For 14 point defects in crystals that contain niobium, the table gives the distance to the site's neighbours, density of states near the Fermi level and change in volume per atom. The calculations used PBEsol as implemented in the unnamed plane-wave code.

| crystal | crystal structure | defect | mean distance to neighbours (Å) | DOS within 0.4 eV of the Fermi level (states/eV per atom) | change in volume (%) |
|---|---|---|---|---|---|
| TiNbCN | R3m | Mn-doped, cell of 28 atoms | 2.1492 | 0.40 | -0.63 |
| TiNbAl6 | C2/m | Ge-doped, cell of 24 atoms | 2.8161 | 0.28 | -0.43 |
| TaNbCo8Mo2 | P3m1 | Cr-doped, cell of 36 atoms | 2.7284 | 1.47 | -0.41 |
| TaNb4N5 | P-6m2 | W-doped, cell of 40 atoms | 2.1849 | 0.10 | -0.33 |
| Ta2NbN3 | P3 | Mo-doped, cell of 36 atoms | 2.0134 | 0.17 | -0.30 |
| NbAu2 | P6/mmm | 3.12% Pt | 2.8289 | 0.39 | -0.29 |
| Nb4O5 | P4_2/nmc | 2.5% N | 2.1177 | 0.32 | -0.13 |
| TaNbMo4P6 | Cm | S-doped, cell of 24 atoms | 2.4620 | 0.44 | -0.08 |
| Nb3Au2 | I4/mmm | Ag-doped, cell of 25 atoms | 3.0103 | 0.65 | -0.06 |
| Nb3Ir | Pm-3n | Ta-doped, cell of 32 atoms | 2.9688 | 0.76 | 0.01 |
| TiNb2N3 | Cmcm | 12.5% Hf | 2.2038 | 0.38 | 0.81 |
| NbSi4C5 | Imm2 | B-doped, cell of 50 atoms | 1.9557 | 0.21 | 1.00 |
| NbC | rock salt | P-doped, cell of 54 atoms | 2.4026 | 0.38 | 1.66 |
| Nb2WSi3C6 | P3m1 | Ge-doped, cell of 48 atoms | 2.2022 | 0.29 | 3.10 |

There is a tendency for the density of states near the Fermi level to increase with the distance to the site's neighbours. The tendency does not hold for Ge-doped TiNbAl6 and Mn-doped TiNbCN. Although the distance to the site's neighbours of Ge-doped TiNbAl6 is larger (2.8161 Å against 2.1492 Å), its density of states near the Fermi level is lower (0.28 states/eV per atom against 0.40 states/eV per atom). At 1.47 states/eV per atom, the density of states near the Fermi level of Cr-doped TaNbCo8Mo2 is the highest in the set. The density of states near the Fermi level of W-doped TaNb4N5 is the lowest, at 0.10 states/eV per atom.